# Results for films that contain niobium, ionisation energy, mean nearest-neighbour distance and surface energy

What follows is a table of ionisation energy, mean nearest-neighbour distance and surface energy for 13 films that contain niobium, computed with PBE in the unnamed plane-wave code.

| crystal | crystal structure | film | ionisation energy (eV) | mean nearest-neighbour distance (Å) | surface energy (J/m²) |
|---|---|---|---|---|---|
| Nb2S5(100) | C2 | 15.6 Å | 6.326 | 2.2885 | 0.12 |
| Sc2TaNbO8(010) | Cmmm | 6.9 Å | 7.014 | 1.9715 | 0.30 |
| NbAlO4(100) | C2/m | 5.8 Å | 7.480 | 1.8536 | 0.55 |
| TaNbO5(010) | P2_1/m | 5.8 Å | 6.209 | 1.8689 | 0.61 |
| TiNbO4(100) | P-42_1m | 9.5 Å | 4.785 | 1.9042 | 0.64 |
| Nb2Se3(010) | P2_1/m | 5.2 Å | 4.712 | 2.5344 | 0.67 |
| Li2NbBiO6(11-20) | R-3 | 5.3 Å | 6.734 | 1.9523 | 0.74 |
| LiNbO3(11-20) | R3c | 10.4 Å | 6.665 | 1.8827 | 0.91 |
| NbRuSb(110) | half-Heusler | 8.7 Å | 4.179 | 2.5564 | 1.78 |
| Nb2AsP(010) | Imm2 | 3.4 Å | 4.858 | 2.4508 | 1.79 |
| NbSiC2(11-20) | P3m1 | 4.8 Å | 4.659 | 1.8988 | 1.89 |
| NbP(110) | I4_1md | 14.2 Å | 3.911 | 2.5004 | 2.17 |
| NbN(110) | I4_1md | 13.4 Å | 2.982 | 2.1749 | 2.70 |

For NbN(110) the ionisation energy is 2.982 eV, the lowest in the set, whereas NbAlO4(100) reaches 7.480 eV, the highest. Crystals with a higher surface energy mostly have a lower ionisation energy, though not in every case. An exception shows up with Li2NbBiO6(11-20), whose surface energy of 0.74 J/m² is higher than that of TaNbO5(010) (0.61 J/m²). Its ionisation energy, 6.734 eV, is nonetheless higher than the 6.209 eV of TaNbO5(010). Averaged over the 6 crystals that contain oxygen, the ionisation energy is 6.481 eV, compared with 4.518 eV for the rest.